# Calculated net spin moment per atom and Fermi velocity of crystals that contain cobalt

Collected here are the net spin moment per atom and Fermi velocity of 10 crystals that contain cobalt. None of the values is taken from experiment, since each was obtained in a PBE calculation with VASP. The structures used here were not relaxed in the present calculations but had previously been relaxed with PBEsol.

```
crystal,structure,net moment per atom (μB),mean Fermi velocity (×10⁵ m/s)
Al2CoRh,C2/m,0.18,3.726
BeCoNiGe,F-43m,0.20,3.968
AlCo,R-3m,0.33,3.518
CdCoTe2,R3m,0.46,3.173
CoCu2,I4/mmm,0.52,3.609
MnFeCo2,Pmmm,0.70,2.643
Co2NiPt,P3m1,1.10,3.587
Co3Pd,Imm2,1.37,3.308
MnFe2Co,P4/mmm,1.86,2.146
Mn2CoAu,P4/mmm,2.23,4.950
```

Within the table, Mn2CoAu has the largest net spin moment per atom, at 2.23 μB, while Al2CoRh has the smallest, at 0.18 μB. Comparing the Fermi velocity with the net spin moment per atom, we find no consistent pattern in these data.